For 14 crystals that contain titanium, the mean nearest-neighbour distance, minimum optical phonon frequency, maximum zone-centre phonon frequency without LO shift and formation energy were calculated with MACE-MPA-0 using MACE, and the table gives the results.

| crystal | mean nearest-neighbour distance (Å) | min. optical phonon at Γ (cm⁻¹) | max. phonon at Γ, no LO shift (cm⁻¹) | formation energy (eV/atom) |
|---|---|---|---|---|
| TiCrN2 (P6_3/mmc) | 2.0795 | 112 | 459 | −0.9528 |
| TiNbN2 (R-3m) | 2.1392 | 106 | 518 | −1.3882 |
| La3TiO6 (Pm) | 2.2159 | 79 | 452 | −3.4351 |
| Zr3Ti3MoN7 (Cm) | 2.1525 | 73 | 516 | −1.5122 |
| TiMo3 (Pm-3n) | 2.5865 | 71 | 205 | 0.0335 |
| Ti2BrN (Pmm2) | 2.3028 | 66 | 351 | −0.8069 |
| Ti2Nb5 (C2/m) | 2.8188 | 63 | 173 | 0.0086 |
| Ti2Ni (P-3m1) | 2.5628 | 51 | 240 | −0.0534 |
| Zr2TiS6 (P-3m1) | 2.5531 | 28 | 314 | −1.2087 |
| TiNiSi4 (P2/c) | 2.3571 | −81 | 403 | −0.3085 |
| La2TiFeSe6 (Fm-3m) | 2.5945 | −99 | 260 | −1.1111 |
| Sr3TiSnO7 (I4mm) | 2.1445 | −134 | 721 | −2.8361 |
| Ba3HfTi2O9 (Pmm2) | 2.1338 | −220 | 731 | −3.3235 |
| SrTiAl2O6 (R32) | 1.9145 | −350 | 797 | −2.9289 |

As the mean nearest-neighbour distance increases, the maximum zone-centre phonon frequency without LO shift mostly decreases. The tendency fails for Sr3TiSnO7 and TiCrN2. Although Sr3TiSnO7 has the larger mean nearest-neighbour distance, 2.1445 Å against 2.0795 Å, its maximum zone-centre phonon frequency without LO shift of 721 cm⁻¹ is higher than the 459 cm⁻¹ of TiCrN2. Phonon frequencies below zero in this table are imaginary frequencies and mark the structure as unstable in this form.